### Calculated minimum direct gaps of crystals of four elements

To get a feel for how such data can be read, we start from a table of 15 crystals of four elements. Their minimum direct gaps were calculated with LDA in GPAW with local orbitals. The geometry of each crystal was taken from a previous relaxation, which used r2SCAN+D3(BJ) as its method. One column needs no calculation at all: the mean atomic mass comes straight from the formula of each crystal.

| crystal | minimum direct gap (eV) | mean atomic mass (u) |
|---|---|---|
| H4C9N2O (C2/m) | 1.41 | 9.76 |
| H3C8N2O2 (P2_1) | 1.43 | 10.61 |
| ZrSn2Se3S3 (Cm) | 0.47 | 73.53 |
| W3MoSeS7 (Pm) | 1.54 | 79.24 |
| WMoSe2S2 (Pm) | 1.46 | 83.64 |
| WMoSe2S2 (P3m1) | 1.38 | 83.64 |
| WMoSe3S (Pm) | 1.22 | 91.46 |
| Sc3SbTe4Se2 (Pm) | 0.55 | 92.50 |
| HfPtSe2S2 (Pm) | 0.63 | 99.27 |
| W2Mo2Te5S3 (Pm) | 0.87 | 107.81 |
| W3MoTe2Se6 (Pmm2) | 0.85 | 114.71 |
| Sc2BiSbTe6 (Pm) | 0.85 | 118.63 |
| BiSbTeSe2 (R3m) | 0.41 | 123.26 |
| Bi2Sb4Te8Se (Cm) | 0.26 | 133.65 |
| Bi3SbTe4Se2 (Pm) | 0.17 | 141.70 |

Of all the crystals listed, W3MoSeS7 has the largest minimum direct gap (1.54 eV) and Bi3SbTe4Se2 the smallest (0.17 eV). In most cases, the crystal with the higher mean atomic mass of a pair is also the one whose minimum direct gap is smaller, so one property tends to fall as the other rises. We should not expect the rule to hold for every pair. For W2Mo2Te5S3 and ZrSn2Se3S3, the mean atomic mass values are 107.81 u and 73.53 u, so W2Mo2Te5S3 has the higher one, but the minimum direct gap values are 0.87 eV and 0.47 eV, and the minimum direct gap of W2Mo2Te5S3 is larger.